I calculated the formation energy and density of states near the Fermi level of 11 crystals of space group P4/mmm with r2SCAN. The program used was the unnamed code. The results are collected in the table.

```
crystal    formation energy (eV/atom)  DOS within 0.2 eV of the Fermi level (states/eV per atom)
Zr4AgAu                         -0.28                                                      0.488
Zr3HfC4                         -1.08                                                      0.127
La2Y2O                          -1.17                                                      1.285
Nb5WMo4                         -0.12                                                      0.631
MgTi6AlC2                       -0.57                                                      0.546
Zr2HfTiN4                       -1.89                                                      0.381
Cd3BN3                           0.06                                                      0.077
ZnAgPt2                         -0.34                                                      0.307
Ti5Ir3                          -0.82                                                      0.590
ZrTi2VN4                        -1.68                                                      0.500
TaWSi4                          -0.35                                                      0.195
```

I could not find a clear trend between the formation energy and the density of states near the Fermi level in this table.